The table below gives the maximum zone-centre phonon frequency without LO shift, transverse speed of sound and formation energy of 10 crystals that contain cobalt. All values come from PET-OMat-S calculations carried out in UPET 0.3.1.

| crystal | structure | max. phonon at Γ, no LO shift (cm⁻¹) | transverse speed of sound (km/s) | formation energy (eV/atom) |
|---|---|---|---|---|
| Ti2CoNiGe2 | Pmn2_1 | 303.9 | 3.21 | −0.637 |
| CoIr3Si4 | Pm | 457.0 | 2.89 | −0.633 |
| CoIrSi2 | P2_1 | 412.4 | 2.77 | −0.572 |
| Co2Pt2SiGe3 | Pm | 375.9 | 2.55 | −0.422 |
| AlCo2Ni | Pmmm | 321.3 | 3.05 | −0.173 |
| CoRuSi | half-Heusler | 290.4 | 2.02 | −0.015 |
| CoNiCu | Imm2 | 257.0 | 2.89 | 0.085 |
| TaCo3Cu2 | Cm | 270.6 | 2.40 | 0.087 |
| Co2CuAg | P3m1 | 285.1 | 2.38 | 0.216 |
| CoAg | WC type | 212.5 | 2.13 | 0.441 |

Among these crystals, CoIr3Si4 has the highest maximum zone-centre phonon frequency without LO shift, 457.0 cm⁻¹, and CoAg the lowest, 212.5 cm⁻¹. The table shows a general tendency for the maximum zone-centre phonon frequency without LO shift to drop as the formation energy grows. CoIrSi2 and Ti2CoNiGe2 depart from the trend. With a formation energy of −0.572 eV/atom, CoIrSi2 exceeds Ti2CoNiGe2 (−0.637 eV/atom), yet the maximum zone-centre phonon frequency without LO shift of CoIrSi2, 412.4 cm⁻¹, is higher than that of Ti2CoNiGe2, 303.9 cm⁻¹.